## Computed bulk modulus, formation energy, mean nearest-neighbour distance and band gap of crystals of space group Pm-3m that contain oxygen

For 15 crystals of space group Pm-3m that contain oxygen, the table gives the bulk modulus, formation energy, mean nearest-neighbour distance and band gap calculated with PBE in VASP.

| crystal | bulk modulus (GPa) | formation energy (eV/atom) | mean nearest-neighbour distance (Å) | band gap (eV) |
|---|---|---|---|---|
| CeZr3O8 | 218.43 | -3.376 | 2.242 | 2.046 |
| Ce3ZrO8 | 187.72 | -3.420 | 2.287 | 1.839 |
| Mg3ZnO4 | 155.61 | -2.374 | 2.136 | 2.119 |
| ZnCd3O4 | 133.11 | -1.018 | 2.348 | 0.000 |
| MgCd3O4 | 129.09 | -1.352 | 2.346 | 0.000 |
| BaCd3O4 | 96.21 | -1.214 | 2.524 | 0.000 |
| Ca4SO3 | 82.61 | -2.545 | 2.560 | 2.874 |
| Ba3CdO4 | 71.31 | -2.005 | 2.732 | 0.000 |
| Ca4S3O | 62.51 | -2.200 | 2.774 | 2.239 |
| Ca3PbO | 52.55 | -1.562 | 2.641 | 0.000 |
| Ba4SeO3 | 51.78 | -2.159 | 2.977 | 1.908 |
| Eu3GaO | 50.14 | -1.344 | 2.681 | 0.000 |
| Sr3SnO | 44.22 | -1.514 | 2.805 | 0.000 |
| Ba4Se3O | 39.03 | -2.013 | 3.237 | 1.385 |
| K8SeO3 | 22.10 | -0.982 | 2.930 | 1.401 |

- Crystals with a higher formation energy mostly have a smaller band gap.
- Compared with Ba3CdO4, K8SeO3 has the higher formation energy (-0.982 eV/atom against -2.005 eV/atom), yet its band gap, at 1.401 eV against 0.000 eV, is larger.
- Ba3CdO4 and Ba4Se3O have nearly the same formation energy (-2.005 eV/atom and -2.013 eV/atom) but clearly different band gap, 0.000 eV against 1.385 eV.